Maximum zone-centre phonon frequency without LO shift, minimum optical phonon frequency and volume per atom of crystals of space group P4mm

The rows hold 10 crystals of space group P4mm. Their maximum zone-centre phonon frequency without LO shift, minimum optical phonon frequency and volume per atom are calculated values, obtained with MACE-MPA-0 in MACE. The mean atomic mass was not computed. It is read off the chemical formula.

```
crystal    mean atomic mass (u)  max. phonon at Γ, no LO shift (cm⁻¹)  min. optical phonon at Γ (cm⁻¹)  volume per atom (Å³)
Al3NiIrRu                    72                                   360                               98                 13.13
FeCu3Sb2                     82                                   179                               72                 16.04
Al3NiPtIr                    88                                   366                               64                 13.40
Ca2ZrHfO6                    45                                   782                               53                 14.50
WSeO6                        45                                   905                             -135                 14.66
BaCaNb2O6                    46                                   581                               99                 13.85
NaHf2BiO6                    68                                   764                              -32                 14.35
Co3Ni3Cu2                    60                                   254                              136                 11.20
Fe3Cu5                       61                                   216                              109                 12.02
Ge2Sn2TeO                    88                                   184                             -271                 23.59
```

Sort the rows by minimum optical phonon frequency, and the volume per atom mostly falls. FeCu3Sb2 breaks the tendency. With 72 cm⁻¹, its minimum optical phonon frequency is higher than the -32 cm⁻¹ of NaHf2BiO6. Its volume per atom of 16.04 Å³ is larger than the 14.35 Å³ of NaHf2BiO6. The volume per atom of Ge2Sn2TeO is the largest here, at 23.59 Å³. That of Co3Ni3Cu2 is the smallest, at 11.20 Å³.

Read negative frequencies as imaginary ones. Any imaginary mode shows that this form of the structure is not stable.